The table lists the electron affinity and mean nearest-neighbour distance of 6 single layers, calculated with PBEsol in GPAW.

```
crystal	electron affinity (eV)	mean nearest-neighbour distance (Å)
P2Se3	3.676	2.2867
RbF	0.766	2.7491
SrBi2Te4	4.456	3.1379
ZrHf3TeSe7	5.058	2.6708
Ge2IBr3	4.094	2.8253
Bi4Sb2Se9	5.019	2.8207
```

Across the table, the mean nearest-neighbour distance gave no clear indication of the electron affinity. The smallest mean nearest-neighbour distance in the table belonged to P2Se3 (2.2867 Å), the largest to SrBi2Te4 (3.1379 Å).